For 11 crystals that contain sulfur, the density and maximum zone-centre phonon frequency without LO shift listed here come from calculations with optB88-vdW, carried out in CP2K.

| crystal | density (g/cm³) | max. phonon at Γ, no LO shift (cm⁻¹) |
|---|---|---|
| AlCu2BS4 (I-4) | 3.7 | 581.28 |
| Li2GaInS4 (I-4) | 3.1 | 405.23 |
| BaZrS3 (P3m1) | 4.2 | 370.33 |
| WS3 (ReO3 type) | 4.5 | 359.80 |
| TiSnS4 (P-3m1) | 3.8 | 354.27 |
| AlTlSeS (R3m) | 6.2 | 353.25 |
| HfSiS (P4/nmm) | 7.9 | 335.21 |
| SnS2 (P6_3mc) | 4.3 | 334.27 |
| Hf2SnS6 (C2/m) | 5.4 | 324.80 |
| ZrHfSe3S (P3m1) | 6.0 | 310.41 |
| Ba3PbS4 (Pm-3m) | 4.8 | 192.79 |

As a rule, crystals with a higher maximum zone-centre phonon frequency without LO shift here have a lower density, though the pattern is not without exceptions. The trend does not always hold. HfSiS has a higher maximum zone-centre phonon frequency without LO shift than Ba3PbS4 (335.21 cm⁻¹ against 192.79 cm⁻¹), yet its density is higher: 7.9 g/cm³ compared with 4.8 g/cm³. A near tie in maximum zone-centre phonon frequency without LO shift (335.21 cm⁻¹ for HfSiS, 334.27 cm⁻¹ for SnS2) does not carry over to the density, which is 7.9 g/cm³ for HfSiS and 4.3 g/cm³ for SnS2. Ba3PbS4 has the lowest maximum zone-centre phonon frequency without LO shift in the table (192.79 cm⁻¹), and AlCu2BS4 the highest (581.28 cm⁻¹).

These calculations say nothing about whether each crystal can be made in practice, and a few of them have so far existed only on paper.